Computed mean nearest-neighbour distance and density of states near the Fermi level of crystals that contain scandium

This table collects calculated mean nearest-neighbour distance and density of states near the Fermi level for 7 crystals that contain scandium. The method throughout is PBEsol, and the program is VASP.

```
crystal           mean nearest-neighbour distance (Å)  DOS within 0.2 eV of the Fermi level (states/eV per atom)
NaScAl4 (Pm)                                    2.834                                                      0.491
ScInTe2Se (P2/m)                                2.833                                                      0.487
ScCu2 (I4/mmm)                                  2.642                                                      0.389
ScHf3N4 (Pm-3m)                                 2.240                                                      0.253
Sc3HfN4 (Pm-3m)                                 2.234                                                      0.144
ScTaCO (P-6m2)                                  2.177                                                      0.154
YScMn2O6 (P-3m1)                                1.959                                                      0.135
```

- Among these crystals the density of states near the Fermi level is highest for NaScAl4 and lowest for YScMn2O6, with values of 0.491 states/eV per atom and 0.135 states/eV per atom.
- The mean nearest-neighbour distance and the density of states near the Fermi level tend to go together here. Where the mean nearest-neighbour distance is larger, the density of states near the Fermi level is mostly higher as well.
- Sc3HfN4 and ScTaCO show an exception. The mean nearest-neighbour distance is larger for Sc3HfN4 (2.234 Å, against 2.177 Å for ScTaCO), yet the density of states near the Fermi level of Sc3HfN4 is lower: 0.144 states/eV per atom against 0.154 states/eV per atom.